This table gives the densities of states near the Fermi level of 6 crystals of four elements, as obtained from MS-B86bl calculations carried out in VASP 6.6.1. All structures were taken from an earlier relaxation with r2SCAN. No calculation is needed for the mean atomic mass, which follows from the formula.

| crystal | structure | mean atomic mass (u) | DOS within 0.2 eV of the Fermi level (states/eV per atom) |
|---|---|---|---|
| SrMg2ZnIn | I4mm | 63.3 | 0.603 |
| SrMg2AlIn | I4mm | 55.6 | 0.534 |
| SrMg2InGe | I4mm | 64.7 | 0.271 |
| HgSnPb2Te4 | P2/m | 155.5 | 0.265 |
| SrMg2InSn | I4mm | 74.0 | 0.259 |
| AlInBSb3 | Cm | 86.3 | 0.024 |

Looking down the table, one sees that the density of states near the Fermi level mostly runs opposite to the mean atomic mass: crystals with a higher mean atomic mass usually have a lower density of states near the Fermi level. The trend does not hold for SrMg2ZnIn and SrMg2AlIn. Although SrMg2ZnIn has the higher mean atomic mass of the two (63.3 u against 55.6 u), its density of states near the Fermi level is higher than that of SrMg2AlIn (0.603 states/eV per atom against 0.534 states/eV per atom). The density of states near the Fermi level ranges from 0.024 states/eV per atom for AlInBSb3 to 0.603 states/eV per atom for SrMg2ZnIn.